A table of volume per atom and formation energy for crystals of space group P4mm

I ran PBE calculations in the unnamed plane-wave code for 11 crystals of space group P4mm, and the table below gives the volume per atom and formation energy that came out of them.

| crystal | volume per atom (Å³) | formation energy (eV/atom) |
|---|---|---|
| Ba2ZrTiO6 | 14.100 | -3.17 |
| La2SbClF2 | 22.615 | -2.68 |
| CoBiO3 | 11.851 | -0.96 |
| Hf2Pt3Rh3B2 | 14.827 | -0.68 |
| CuBiO2 | 15.137 | -0.68 |
| Pb2SeS | 28.771 | -0.55 |
| AgBiO2 | 16.420 | -0.55 |
| TiPtRu3Si5 | 13.466 | -0.51 |
| PtIrRu3Si5 | 13.266 | -0.46 |
| VPtRu3Si5 | 13.067 | -0.45 |
| AuBiO2 | 16.510 | -0.30 |

The volume per atom ranges from 11.851 Å³ for CoBiO3 up to 28.771 Å³ for Pb2SeS. Between the formation energy and the volume per atom I can see no clear relation in this table. With each step down the group for the one element that changes, the volume per atom increases, as the series CuBiO2 15.137 Å³, AgBiO2 16.420 Å³, AuBiO2 16.510 Å³ shows.

Since PBE usually gives volumes slightly larger than measured, the densities it gives are slightly too low.